# Table of lattice parameter a and band gap for crystals of space group P-62m that contain sulfur

Calculated lattice parameter a and band gap are given for 6 crystals of space group P-62m that contain sulfur. The calculations used PBEsol and were run in SIESTA. These calculations do not establish whether all of these crystals can be made. Some exist only on paper.

```
crystal,a (Å),band gap (eV)
CaMgCuS3,6.256,0.0
KS,8.509,1.3
Al3CuTe2S3,8.814,0.0
Sc3CuTe2S3,9.037,0.7
Lu3CuTe2S3,9.299,1.4
In3CuTe2S3,9.354,0.0
```

Within this set, the band gap does not follow the lattice parameter a in any evident way. Lu3CuTe2S3 (lattice parameter a 9.299 Å) and In3CuTe2S3 (lattice parameter a 9.354 Å) are nearly matched in lattice parameter a. Their band gaps, 1.4 eV and 0.0 eV, are not.